### Poisson's ratio, transverse speed of sound, density of states near the Fermi level and bulk modulus across crystals that contain platinum

Here are calculated Poisson's ratio, transverse speed of sound, density of states near the Fermi level and bulk modulus for 10 crystals that contain platinum. The calculations were done with PBE in Quantum ESPRESSO 7.5.

| crystal | Poisson's ratio | transverse speed of sound (km/s) | DOS within 0.2 eV of the Fermi level (states/eV per atom) | bulk modulus (GPa) |
|---|---|---|---|---|
| PtSi (Pnma) | 0.33 | 2.38 | 0.2 | 174 |
| CaPt2 (cubic Laves) | 0.31 | 2.19 | 0.7 | 136 |
| ScPt3 (Cu3Au type) | 0.30 | 2.41 | 0.7 | 200 |
| Al2CuPt (P2/m) | 0.33 | 2.45 | 0.3 | 145 |
| FePt3 (Cu3Au type) | 0.34 | 2.19 | 1.0 | 231 |
| AuPt (WC type) | 0.38 | 1.57 | 0.5 | 192 |
| Ni3Pt (Cu3Au type) | 0.30 | 2.73 | 1.6 | 204 |
| CuPtSb (half-Heusler) | 0.48 | 0.70 | 0.5 | 118 |
| Pt3Sn (Cu3Au type) | 0.36 | 1.85 | 0.3 | 199 |
| Al2Pt (antifluorite) | 0.36 | 2.22 | 0.4 | 130 |

Crystals with a higher transverse speed of sound mostly have a lower Poisson's ratio, though not in every case. One exception is PtSi: its transverse speed of sound is higher than that of CaPt2 (2.38 km/s against 2.19 km/s), yet its Poisson's ratio is higher (0.33 against 0.31).